For 12 crystals that contain aluminium, the table shows elastic constant C13, elastic constant C12 and maximum zone-centre phonon frequency without LO shift. These are results of MACE-MPA-0 calculations run in MACE 0.3.16.

```
crystal     structure  C13 (GPa)  C12 (GPa)  max. phonon at Γ, no LO shift (cm⁻¹)
LuScAl2O6          R3        105        152                                 673.1
Zn2AlGa3O8       R-3m         99        121                                 661.6
ScAlGa2O6         R-3         70        133                                 653.7
AlGa3Ag4O8      P-3m1         68         85                                 647.6
AlIn3Sb3N        P3m1         31         53                                 489.3
Al6GaP7           R3m         52         65                                 449.3
AlIn5P6         P-4m2         60         34                                 385.7
VAlCo2         P4/mmm        170        177                                 365.3
TaAl2Ni         I-4m2        116        182                                 340.9
Al4NiCu2          R3m         74         88                                 323.7
Al2Ni7Pb2       P-6m2         75        129                                 308.2
AlGaSe3           R3c         34         61                                 267.5
```

The maximum zone-centre phonon frequency without LO shift and the elastic constant C12 show no obvious connection here. The maximum zone-centre phonon frequency without LO shift ranges from 267.5 cm⁻¹ for AlGaSe3 to 673.1 cm⁻¹ for LuScAl2O6.